# Table of change in volume per atom and distance to the site's neighbours for point defects in crystals that contain silicon

The values in the following table are the change in volume per atom and distance to the site's neighbours of 16 point defects in crystals that contain silicon. I obtained them from PET-OMat-S calculations carried out in UPET.

```
crystal	crystal structure	defect	change in volume (%)	mean distance to neighbours (Å)
MgSiO3	C2/m	N-doped, cell of 30 atoms	0.5	1.68
ZrSiO4	I4_1/a	Ge-doped, cell of 48 atoms	0.9	1.77
SiO2	rutile	12.5% N, +1% biaxial strain in the (001) plane	1.1	1.82
GeSiC2	P-4m2	B-doped, cell of 32 atoms	1.6	1.96
Si5C3	Pm	As-doped, cell of 32 atoms	0.7	1.97
Si4GeSnC4	P3m1	N-doped, cell of 30 atoms	0.0	2.00
Si6GeC5	Pmm2	16.7% Ga	2.6	2.01
SiGe2Sn3N8	Pm	Bi-doped, cell of 42 atoms	1.3	2.22
Si7Sn	P-4m2	Ga-doped, cell of 32 atoms	0.7	2.42
Si3Ge3Sn2	Cm	Ga-doped, cell of 32 atoms	0.5	2.51
CoSi	CsCl type	12.5% Zn	3.5	2.51
TiCoSi	P-62m	11.1% As	0.5	2.53
CdSiP2	I-42d	Ge-doped, cell of 40 atoms	0.0	2.58
Si5Ge	P3m1	10% In	4.9	2.62
NiRuSi2	P2_1	Au-doped, −2% biaxial strain in the (001) plane, cell of 32 atoms	1.9	2.70
BaIn4Si3	P4/mmm	8.33% Ge	0.5	2.99
```

I find no clear connection between distance to the site's neighbours and change in volume per atom among these crystals. With distances to the site's neighbours of 2.00 Å and 2.01 Å, N-doped Si4GeSnC4 and Si6GeC5 with 16.7% Ga are almost alike in this respect. Their changes in volume per atom, 0.0 % and 2.6 %, are not.